### Table of volume per atom and minimum direct gap for crystals of three elements

Calculations with PBE in GPAW provide the volume per atom and minimum direct gap of 15 crystals of three elements, which are given in the table below.

| crystal | volume per atom (Å³) | minimum direct gap (eV) |
|---|---|---|
| Ge3Sn2Te5 (C2/m) | 29.213 | 0.186 |
| InAgO2 (P6_3/mmc) | 15.275 | 0.941 |
| YH2Cl (P6/mmm) | 16.859 | 1.248 |
| ZnGeO3 (R3c) | 9.937 | 1.320 |
| MnCdTe2 (I-42d) | 33.667 | 1.398 |
| SrBi2O6 (P-31m) | 16.600 | 1.528 |
| CsSnF3 (cubic perovskite) | 22.034 | 1.685 |
| Al5InP6 (Cm) | 21.726 | 1.874 |
| SrCeO3 (P3m1) | 15.743 | 1.879 |
| ZnGeO2 (Pmn2_1) | 13.708 | 1.969 |
| Li3SbS4 (P-43m) | 29.556 | 2.667 |
| Si2GeC3 (P6_3mc) | 11.116 | 3.218 |
| ZnSO4 (Pnma) | 12.017 | 3.886 |
| CsLaCl4 (R-3m) | 34.551 | 4.022 |
| Si3GeO8 (Fmm2) | 19.077 | 4.426 |

Sorting the crystals by volume per atom gives no recognizable order in the minimum direct gap. Ge3Sn2Te5 (volume per atom 29.213 Å³, minimum direct gap 0.186 eV) and Li3SbS4 (volume per atom 29.556 Å³, minimum direct gap 2.667 eV) agree closely in the first property and differ clearly in the second.

CsLaCl4 shows the largest volume per atom in the table (34.551 Å³), while the smallest belongs to ZnGeO3 (9.937 Å³). Averaged over the 3 crystals that contain zinc, the volume per atom is 11.887 Å³. For the remaining crystals the mean is 22.118 Å³.